**Results for crystals that contain sulfur: density, minimum direct gap and effective hole mass**

Listed below are 12 crystals that contain sulfur together with their density, minimum direct gap and effective hole mass. Each value comes from a calculation with r2SCAN+rVV10 in VASP.

```
crystal            density (g/cm³)  minimum direct gap (eV)  hole mass (mₑ)
PtSn2Se3S3 (Cm)               6.08                    1.432           0.657
TiPtS4 (P2/m)                 5.33                    0.801           0.572
HgSnS2 (R3m)                  6.16                    1.235           0.778
GaInS2 (P-3m1)                4.32                    1.499           0.403
MgSnP2S6 (C2)                 2.90                    2.453           0.991
HfSn2Se3S3 (Cm)               5.61                    1.136           0.507
Zr2Sn2SeS7 (P3m1)             4.28                    1.383           0.336
WMo3S8 (Pmm2)                 5.57                    1.668           0.728
Hf5Se7S3 (P3m1)               7.03                    1.508           0.293
MgPbS2 (P3m1)                 4.42                    1.766           0.640
PbSnS2 (P3m1)                 5.17                    1.116           0.259
Ga3AsSeS2 (Cm)                4.39                    0.568           0.409
```

There is no clear connection between the minimum direct gap and the density of these crystals. The density ranges from 2.90 g/cm³ for MgSnP2S6 to 7.03 g/cm³ for Hf5Se7S3. The minimum direct gap of GaInS2 (1.499 eV) is close to that of Hf5Se7S3 (1.508 eV), but the density is clearly different, at 4.32 g/cm³ against 7.03 g/cm³.

Calculations of this kind do not show whether all of these crystals can be made, and some of them exist only on paper.